The following table contains calculated values of the reflectance at 589 nm and refractive index at 193 nm for 8 crystals of four elements. The calculations were carried out in VASP with r2SCAN (shifted to the G0W0@HSE06 gap). Unlike the other columns, the mean atomic mass was not calculated but derived from the formula.

| crystal | structure | reflectance at 589 nm (%) | refractive index at 193 nm | mean atomic mass (u) |
|---|---|---|---|---|
| TaAlPb2O6 | P4/mmm | 16.3 | 3.32 | 71.83 |
| Ti2SnPbO6 | I4mm | 16.9 | 2.94 | 51.76 |
| Ba2TaBiO6 | C2/m | 14.3 | 2.82 | 76.06 |
| ZrSnPb2O6 | P4/mmm | 16.8 | 2.47 | 72.03 |
| Ba2BiSbO6 | R-3 | 13.1 | 2.42 | 70.14 |
| Sr2ZrSnO6 | P4/mmm | 9.4 | 2.34 | 48.12 |
| HfSnPb2O6 | P4/mmm | 16.4 | 2.32 | 80.76 |
| ZrGe2SnO6 | P4/mmm | 21.8 | 1.23 | 45.12 |

Within this table, the refractive index at 193 nm gives no clear indication of the mean atomic mass. For Sr2ZrSnO6 and HfSnPb2O6, the refractive index at 193 nm is almost equal (2.34 and 2.32), while the mean atomic mass is clearly not (48.12 u and 80.76 u).